### Crystals of space group R-3m compared by formation energy and density

The table below holds calculated values of formation energy and density for 8 crystals of space group R-3m. All of them come from rVV10 runs in Quantum ESPRESSO.

```
crystal	formation energy (eV/atom)	density (g/cm³)
Zr2HC	-0.69	6.24
ScInN2	-0.88	6.27
ScAlN2	-1.61	4.08
SnSb2Te4	-0.18	6.14
Hf2HC	-0.63	12.30
Nb4Te3	0.23	8.03
Bi4Te3	-0.16	7.96
Y4Te3	-1.05	5.62
```

The density ranges from 4.08 g/cm³ for ScAlN2 to 12.30 g/cm³ for Hf2HC. Crystals with a higher density mostly have a higher formation energy as well. ScInN2 and SnSb2Te4 go against this tendency: ScInN2 has the higher density (6.27 g/cm³ against 6.14 g/cm³), yet its formation energy is lower (-0.88 eV/atom against -0.18 eV/atom).